The table lists the density, mean nearest-neighbour distance and minimum direct gap of 6 crystals that contain lutetium. All values were calculated with RPBE in VASP 6.6.1.

```
crystal    structure  density (g/cm³)  mean nearest-neighbour distance (Å)  minimum direct gap (eV)
LuScN2        P4/mmm              8.0                                2.337                      0.2
LaLu2YO6      P4/mmm              7.4                                2.286                      2.1
LuTaO4         P-4m2             10.0                                2.082                      2.8
LaLuAl2O6        R32              7.1                                2.007                      5.0
LuTaO4          C2/c              9.4                                1.974                      4.3
LuScAl2O6      I-42m              6.1                                1.954                      3.1
```

The mean nearest-neighbour distance ranges from 1.954 Å for LuScAl2O6 to 2.337 Å for LuScN2. As a tendency, the minimum direct gap is smaller in crystals whose mean nearest-neighbour distance is larger. This does not hold for every pair. The tendency fails for LaLuAl2O6 and LuScAl2O6. Of the two, LaLuAl2O6 has the larger mean nearest-neighbour distance, with 2.007 Å against 1.954 Å. But the minimum direct gap of LaLuAl2O6 is larger: 5.0 eV against 3.1 eV.

The volumes here come from RPBE. They are usually slightly larger than measured, which makes the densities slightly too low.